Point defects in crystals that contain gallium: calculated maximum gap near the Fermi level and maximum atomic spin moment

Calculations with GPAW 26.7.0 at the r2SCAN level yielded the maximum gap near the Fermi level and maximum atomic spin moment reported below for 9 point defects in crystals that contain gallium. Structural relaxation preceded these calculations and was done with PBEsol.

```
crystal    crystal structure                                                                defect  max. gap near the Fermi level (eV)  max. spin moment of an atom (μB)
AlGaCl6                    –                                     Pb-doped, sheet, cell of 32 atoms                                2.80                             0.205
AlGaO3                   R-3                                                               16.7% N                                2.48                             0.298
AlGaIn2O6                 Cm                                            Cd-doped, cell of 30 atoms                                2.19                             0.171
GaAlN2                  P3m1                                     Al interstitial, cell of 37 atoms                                1.50                             0.170
AlGaCu2O4              P-3m1                                          Al vacancy, cell of 31 atoms                                1.13                             0.214
GaSe                       –                            Ga-on-Se antisite, sheet, cell of 36 atoms                                1.02                             0.133
AlGa2P3                I-4m2                   P vacancy (next to 2 Al and 2 Ga), cell of 29 atoms                                1.00                             0.108
GaAlP2                   R3m  Ge-doped, +4.5% biaxial strain in the (0001) plane, cell of 28 atoms                                0.88                             0.100
Ga4SeS3                   Pm                                     Ga interstitial, cell of 33 atoms                                0.59                             0.161
```

The maximum atomic spin moment ranges from 0.100 μB for Ge-doped GaAlP2 to 0.298 μB for AlGaO3 with 16.7% N. Across the table, the maximum atomic spin moment generally follows the maximum gap near the Fermi level: where the maximum gap near the Fermi level is larger, the maximum atomic spin moment is usually larger too. This trend does not hold for every pair, however. Of Cd-doped AlGaIn2O6 and the Al vacancy in AlGaCu2O4, Cd-doped AlGaIn2O6 has the larger maximum gap near the Fermi level (2.19 eV against 1.13 eV), yet its maximum atomic spin moment (0.171 μB) is smaller than that of the Al vacancy in AlGaCu2O4 (0.214 μB). A further exception concerns the P vacancy in AlGa2P3 and the Ga interstitial in Ga4SeS3: although the P vacancy in AlGa2P3 has the larger maximum gap near the Fermi level (1.00 eV against 0.59 eV), its maximum atomic spin moment of 0.108 μB is smaller than the 0.161 μB found for the Ga interstitial in Ga4SeS3.